Point defects in crystals that contain indium: maximum gap near the Fermi level, distance to the site's neighbours and maximum atomic spin moment

Calculations with PBE in GPAW gave the maximum gap near the Fermi level, distance to the site's neighbours and maximum atomic spin moment listed here. The table holds 8 point defects in crystals that contain indium.

| crystal | crystal structure | defect | max. gap near the Fermi level (eV) | mean distance to neighbours (Å) | max. spin moment of an atom (μB) |
|---|---|---|---|---|---|
| LiInS2 | I-42d | 25% Sb | 0.8 | 2.8338 | 0.29 |
| In2TeSe | – | 25% P, sheet | 0.8 | 2.5280 | 0.16 |
| GaInSeS | – | Zn-doped, sheet, cell of 36 atoms | 0.9 | 2.4895 | 0.10 |
| Ga2In2SeS3 | Pm | Pb-doped, cell of 32 atoms | 0.9 | 2.7868 | 0.15 |
| In2SeS | – | 11.1% Sb, sheet | 1.1 | 2.8741 | 0.20 |
| InS | – | 5.56% Sb, sheet | 1.1 | 2.7720 | 0.15 |
| InTeI | – | 12.5% Sb, sheet | 1.4 | 2.8551 | 0.19 |
| Al3InO6 | R3 | Zn-doped, cell of 40 atoms | 3.1 | 2.0849 | 0.09 |

The distance to the site's neighbours ranges from 2.0849 Å for Zn-doped Al3InO6 to 2.8741 Å for In2SeS with 11.1% Sb. Compare distance to the site's neighbours and maximum atomic spin moment. In most cases, the crystal with the larger distance to the site's neighbours also has the larger maximum atomic spin moment. Compare Pb-doped Ga2In2SeS3 with In2TeSe with 25% P. Pb-doped Ga2In2SeS3 has the larger distance to the site's neighbours: 2.7868 Å against 2.5280 Å. Its maximum atomic spin moment is smaller, though: 0.15 μB against 0.16 μB. The distance to the site's neighbours of LiInS2 with 25% Sb is 2.8338 Å. For InTeI with 12.5% Sb, it is 2.8551 Å, nearly the same. But the maximum atomic spin moment values are 0.29 μB and 0.19 μB. Split the table in two. The 5 crystals that contain sulfur have a mean distance to the site's neighbours of 2.7512 Å. The rest have a mean of 2.4893 Å.